Densities computed for a set of crystals that contain boron

Using PBEsol in VASP 6.6.1, we computed the densities of 11 crystals that contain boron. The table summarizes these results. We list the mean atomic mass for reference. It derives from the formula, not from the calculations.

| crystal | mean atomic mass (u) | density (g/cm³) |
|---|---|---|
| BH12C3N (R3m) | 4.3 | 0.90 |
| MgBH5 (Immm) | 5.7 | 1.09 |
| Pd3B (Cu3Au type) | 82.5 | 10.71 |
| GaBAs2 (Cm) | 57.6 | 5.41 |
| BC7 (P-43m) | 11.9 | 3.37 |
| CrB2 (P6/mmm) | 24.5 | 5.49 |
| TiB (NiAs type) | 29.3 | 4.09 |
| AlBH6 (R-3) | 5.5 | 1.47 |
| HfB (zinc blende) | 94.7 | 9.00 |
| BN (rock salt) | 12.4 | 3.90 |
| AlBH6 (P4/mmm) | 5.5 | 1.88 |

- The density spans from 0.90 g/cm³ for BH12C3N to 10.71 g/cm³ for Pd3B.
- We observe a positive trend between the density and the mean atomic mass. Exceptions may occur.
- The trend does not hold for AlBH6 (P4/mmm) and MgBH5. AlBH6 (P4/mmm) has a density of 1.88 g/cm³, which is higher than the 1.09 g/cm³ of MgBH5. Its mean atomic mass of 5.5 u is still lower than the 5.7 u of MgBH5.
- Although its atoms are heavier, MgBH5 is less dense than AlBH6 (P4/mmm). Its atoms take up more room, at 8.8 Å³ against 4.8 Å³ per atom. Density equals mean atomic mass over volume per atom. The larger volume of MgBH5 fully accounts for its lower density.
- The 4 crystals that contain hydrogen have a mean density of 1.33 g/cm³. The remaining crystals average 6.00 g/cm³.